The following table contains calculated values of distance to the site's neighbours and change in volume per atom for 16 point defects in crystals that contain arsenic. The calculations were carried out in GPAW 26.7.0 with PBE.

\begin{tabular}{lrrrr}
\hline
crystal & crystal structure & defect & mean distance to neighbours (Å) & change in volume (\%) \\
\hline
Ga3AlAs4 & Amm2 & 25\% Si & 2.4660 & -0.5 \\
SrZn2As2 & P-3m1 & Te-doped, cell of 30 atoms & 2.8574 & 2.8 \\
GaInAs2 & P-4m2 & 12.5\% Ge, +1.5\% biaxial strain in the (001) plane & 2.5709 & 0.5 \\
AlInSbAs & R3m & Sn-doped, cell of 28 atoms & 2.7677 & 1.0 \\
TiAlAs & Fdd2 & Ta-doped, +2.4\% biaxial strain in the (001) plane, cell of 24 atoms & 2.8429 & 0.0 \\
InAs & zinc blende & 25\% Mg & 2.6254 & -1.9 \\
BAsC2 & Pmm2 & 25\% O, +1\% biaxial strain in the (100) plane & 2.2076 & 11.9 \\
GaIn2As3 & P3m1 & Cd-doped, cell of 24 atoms & 2.6389 & -0.4 \\
Ga6BiAs5 & Cm & Si-doped, cell of 36 atoms & 2.4411 & 0.2 \\
BaTi2As2O & P4/mmm & Na-doped, cell of 24 atoms & 3.8279 & -1.4 \\
K2AgAs & Cmcm & Sr-doped, cell of 32 atoms & 3.7470 & -0.5 \\
GaAs & zinc blende & Ge-doped, cell of 32 atoms & 2.5366 & 1.1 \\
GaAlAs2 & R3m & Si-doped, cell of 28 atoms & 2.4357 & -0.1 \\
Al3Ga3SbAs5 & P3m1 & 11.1\% Si & 2.4399 & 0.0 \\
Al2In2Sb2AsP & Pmm2 & 25\% Sn & 2.7822 & 4.0 \\
Al2GaBAs4 & Pm & Ge-doped, cell of 32 atoms & 2.5817 & 3.4 \\
\hline
\end{tabular}

For Na-doped BaTi2As2O, the distance to the site's neighbours is largest in the table, at 3.8279 Å. For BAsC2 with 25% O, it is smallest, at 2.2076 Å. No clear relation between distance to the site's neighbours and change in volume per atom can be seen in this table. When the mean distance to the site's neighbours is taken separately, 2.5139 Å is obtained for the 8 crystals that contain gallium and 2.9573 Å for the others.